### The ionisation energy, mean nearest-neighbour distance, band gap and electron affinity of films that contain phosphorus

The table below lists the ionisation energy, mean nearest-neighbour distance, band gap and electron affinity of 16 films that contain phosphorus, all calculated with PBE in GPAW.

```
crystal           crystal structure                    film  ionisation energy (eV)  mean nearest-neighbour distance (Å)  band gap (eV)  electron affinity (eV)
BP(10-10)                  wurtzite                   5.5 Å                   5.469                               1.8846            1.0                     4.5
B2SbP(11-20)                   P3m1                   3.5 Å                   5.131                               1.9369            0.8                     4.4
LiBeP(100)                   P4/nmm                   5.4 Å                   4.500                               2.2762            0.8                     3.7
AlP(110)                zinc blende                   7.7 Å                   5.778                               2.3487            1.4                     4.3
Al3AsP2(11-20)                 P3m1                   5.9 Å                   5.478                               2.3755            0.4                     5.1
Al2AsP(010)                      Cm                   7.9 Å                   5.557                               2.3819            1.3                     4.3
Ga2AsP(11-20)                   R3m                   9.8 Å                   5.129                               2.4083            1.0                     4.2
Al3As2P(11-20)                 P3m1                   9.9 Å                   5.428                               2.4106            0.9                     4.6
Al4SbAsP2(010)                   Cm                   6.1 Å                   5.260                               2.4142            0.2                     5.0
Li4CdP2(11-20)                 R-3m                  10.9 Å                   4.241                               2.4541            0.9                     3.4
SrCuP(11-20)               P6_3/mmc                   4.1 Å                   3.354                               2.4762            0.9                     2.5
BaZnPF(100)                  P4/nmm                   4.2 Å                   4.075                               2.4775            1.2                     2.9
In4BiSbP2(11-20)                  –  9 Å, Bi at the surface                   4.621                               2.6438            0.8                     3.8
CaCd2P2(11-20)                P-3m1                   6.5 Å                   4.500                               2.6692            0.5                     4.0
K4ZnP2(11-20)                  R-3m                  11.3 Å                   2.710                               2.7837            0.6                     2.2
NaSrP(10-10)                  P-62m                   6.7 Å                   2.819                               2.8981            0.4                     2.5
```

Of all the entries, NaSrP(10-10) reaches the largest mean nearest-neighbour distance (2.8981 Å), while BP(10-10) has the smallest mean nearest-neighbour distance (1.8846 Å). Crystals with a higher ionisation energy tend to have a smaller mean nearest-neighbour distance, though not necessarily without exceptions. Compare Al3As2P(11-20) and LiBeP(100). Al3As2P(11-20) has the higher ionisation energy, 5.428 eV against 4.500 eV, yet the mean nearest-neighbour distance of Al3As2P(11-20), at 2.4106 Å, is larger than the 2.2762 Å of LiBeP(100). Al2AsP(010) and B2SbP(11-20) form a further exception. At 5.557 eV, Al2AsP(010) has a higher ionisation energy than B2SbP(11-20), which reaches 5.131 eV. Its mean nearest-neighbour distance, however, is larger than that of B2SbP(11-20), with 2.3819 Å against 1.9369 Å. B2SbP(11-20) and Ga2AsP(11-20) have almost the same ionisation energy (5.131 eV and 5.129 eV) but a clearly different mean nearest-neighbour distance: 1.9369 Å against 2.4083 Å.